### Net spin moment per atom and density of states near the Fermi level in films that contain iron

I ran PBEsol calculations in FLEUR for 10 films that contain iron, and the table collects the resulting net spin moment per atom and density of states near the Fermi level. All structures were first relaxed with PBE, and the calculations start from those.

| crystal | crystal structure | film | net moment per atom (μB) | DOS within 0.2 eV of the Fermi level (states/eV per atom) |
|---|---|---|---|---|
| FePt2Mo(100) | – | 9 Å, Fe at the surface | 0.74 | 1.03 |
| Fe3Pt(111) | – | 9 Å, Fe at the surface | 2.20 | 1.22 |
| FeSi(10-10) | NiAs type | 7.2 Å | 0.00 | 0.97 |
| FeCoPt2(110) | Pmmm | 6.6 Å | 1.44 | 1.04 |
| Fe3Co(010) | Cmmm | 8.1 Å | 2.41 | 0.90 |
| Fe3Ni2(110) | I4/mmm | 7.1 Å | 1.93 | 1.06 |
| Fe2CoAg(110) | Pmmm | 8.6 Å | 1.84 | 1.06 |
| FeNi2(111) | – | 12 Å, Fe at the surface | 1.29 | 1.47 |
| FePd(11-20) | R-3m | 9.5 Å | 1.64 | 0.92 |
| FeCoPd(0001) | – | 12 Å, Pd at the surface | 1.55 | 0.84 |

If I sort the table by net spin moment per atom, Fe3Co(010) comes out on top at 2.41 μB and FeSi(10-10) at the bottom at 0.00 μB. Here the net spin moment per atom and the density of states near the Fermi level appear to go their own ways.